The table holds calculated density of states near the Fermi level, defect formation energy and maximum shift of a host atom. It covers 15 point defects in crystals that contain carbon. The calculations used PBEsol in VASP 6.6.1.

```
crystal   crystal structure                                                                      defect  DOS within 0.4 eV of the Fermi level (states/eV per atom)  defect formation energy (eV)  max. shift of a host atom (Å)
Ta2Nb4C3               C2/m                           Ta-on-Nb antisite (site 1 of 2), cell of 27 atoms                                                       0.40                          −0.1                          0.006
Si6GeC3                  Cm                                  Si vacancy (site 5 of 6), cell of 29 atoms                                                       0.15                           1.3                          0.557
TaNbCN                 P3m1                                  C vacancy (next to 6 Ta), cell of 31 atoms                                                       0.40                           1.5                          0.082
HfNbCN                P-6m2                                            N interstitial, cell of 33 atoms                                                       0.21                           2.8                          0.656
HfNbC2                 R-3m                                                Nb vacancy, cell of 27 atoms                                                       0.26                           6.9                          0.098
ScTaInC               P-6m2                                                Ta vacancy, cell of 31 atoms                                                       0.51                           5.0                          0.098
Ta2C              CdI2 type  C interstitial, −1.5% biaxial strain in the (0001) plane, cell of 28 atoms                                                       0.27                          −0.5                          0.149
NbVC                   P3m1                                          V-on-Nb antisite, cell of 27 atoms                                                       0.64                           0.1                          0.032
Si2GeC3                  Cm                                  Si vacancy (site 3 of 4), cell of 35 atoms                                                       0.24                           1.7                          0.230
Si2GeC                  R3m                                                 C vacancy, cell of 27 atoms                                                       0.17                          −1.5                          1.435
TaNbC                  P3m1                                         Ta-on-Nb antisite, cell of 27 atoms                                                       0.36                          −0.1                          0.007
Nb2SnC             P6_3/mmc                                         Nb-on-Sn antisite, cell of 32 atoms                                                       0.50                           1.0                          0.036
Zr2SnC             P6_3/mmc                                                Sn vacancy, cell of 31 atoms                                                       0.45                           2.7                          0.059
Zr3CN2                P-3m1                          Zr vacancy (next to 3 C and 3 N), cell of 23 atoms                                                       0.18                           5.8                          0.128
WSi4C5                  R3m                                            O interstitial, cell of 41 atoms                                                       0.16                          −0.8                          0.584
```

Of all entries, the V-on-Nb antisite in NbVC has the highest density of states near the Fermi level: 0.64 states/eV per atom. At the other end is the Si vacancy in Si6GeC3, with 0.15 states/eV per atom. As a rule, the density of states near the Fermi level is lower where the maximum shift of a host atom is larger. The rule is not strict. An exception: the Ta vacancy in ScTaInC has a larger maximum shift of a host atom than the Ta-on-Nb antisite in TaNbC (0.098 Å against 0.007 Å). Its density of states near the Fermi level is higher all the same (0.51 states/eV per atom against 0.36 states/eV per atom). Of the crystals listed, 4 contain silicon. Mean density of states near the Fermi level: 0.18 states/eV per atom. Mean for the remainder: 0.38 states/eV per atom. We treat neutral defects only. The reference for exchanged atoms is the pure elements.